### Table of maximum gap near the Fermi level and substitution energy for point defects in crystals that contain selenium

This table lists the maximum gap near the Fermi level and substitution energy of 18 point defects in crystals that contain selenium. All values were calculated with r2SCAN+D3(BJ) in GPAW 26.7.0.

| crystal | crystal structure | defect | max. gap near the Fermi level (eV) | substitution energy (eV) |
|---|---|---|---|---|
| MoSeS | P-6m2 | Ta-doped, cell of 24 atoms | 0.66 | -0.9 |
| ZrSnSe3S | P3m1 | Al-doped, cell of 24 atoms | 0.66 | -0.4 |
| W2Se3S | P3m1 | V-doped, cell of 24 atoms | 0.76 | -0.4 |
| HfSeS | P3m1 | Br-doped, cell of 27 atoms | 1.15 | -0.1 |
| PtSnSe2S2 | P2/m | Rh-doped, cell of 24 atoms | 0.64 | 0.1 |
| SnSe2 | CdI2 type | Ir-doped, cell of 27 atoms | 0.81 | 0.2 |
| ZrSnSeS3 | P3m1 | I-doped, cell of 24 atoms | 0.83 | 0.3 |
| Mo4Se7S | P3m1 | W-doped, cell of 36 atoms | 0.65 | 0.4 |
| Se | P3_221 | I-doped, cell of 27 atoms | 0.28 | 0.8 |
| Sn4Se5S3 | Cm | Bi-doped, cell of 24 atoms | 0.50 | 1.2 |
| AlSe | P6_3mc | Br-doped, cell of 48 atoms | 1.21 | 1.3 |
| WTeSe | P6_3mc | As-doped, cell of 24 atoms | 0.56 | 1.4 |
| WSeS | P-3m1 | Br-doped, cell of 24 atoms | 0.44 | 1.5 |
| HgSe | P3_221 | Ge-doped, cell of 24 atoms | 0.34 | 2.1 |
| ZrSnSe2S2 | P3m1 | As-doped, cell of 24 atoms | 0.29 | 2.8 |
| WSe2 | P6_3/mmc | C-doped, cell of 24 atoms | 0.22 | 3.1 |
| GaSe | P-6m2 | W-doped, cell of 32 atoms | 0.24 | 4.0 |
| InSe | P6_3/mmc | C-doped, cell of 32 atoms | 0.43 | 5.5 |

The substitution energy spans a range from -0.9 eV for Ta-doped MoSeS to 5.5 eV for C-doped InSe. Crystals with a higher substitution energy tend to have a smaller maximum gap near the Fermi level. Take Br-doped AlSe and Rh-doped PtSnSe2S2. The substitution energy of Br-doped AlSe is higher, 1.3 eV against 0.1 eV. But its maximum gap near the Fermi level is larger, 1.21 eV against 0.64 eV. Br-doped WSeS and I-doped Se are another exception. Br-doped WSeS has the higher substitution energy (1.5 eV against 0.8 eV). Yet its maximum gap near the Fermi level is larger: 0.44 eV against 0.28 eV. Among the crystals that contain sulfur, 10 in all, the mean substitution energy is 0.4 eV. Among the others it is 2.3 eV. The defect energies are for neutral defects, with atoms exchanged with the pure elements.